The table below lists the effective electron mass and volume per atom of 10 crystals that contain selenium, all calculated with LDA in GPAW.

```
crystal     structure  electron mass (mₑ)  volume per atom (Å³)
SiGeSe2S2          P1               0.507                  23.2
MoSe2        P6_3/mmc               0.497                  19.3
SiSe2          P3_221               0.415                  23.8
CsRbMgSe2       P-4m2               0.326                  32.9
Mg4Te2SeS          Pm               0.199                  27.5
Y2CdSe4        spinel               0.131                  27.0
Ga2HgSe4          I-4               0.096                  24.5
Zn2TeSe         P-4m2               0.089                  24.0
In2SeS          P-6m2               0.088                  26.4
ZnCu2SiSe4      I-42m               0.073                  20.1
```

Of the crystals in the table, SiGeSe2S2 has the largest effective electron mass, 0.507 mₑ, and ZnCu2SiSe4 the smallest, 0.073 mₑ. For this set, the volume per atom and the effective electron mass appear to be unrelated.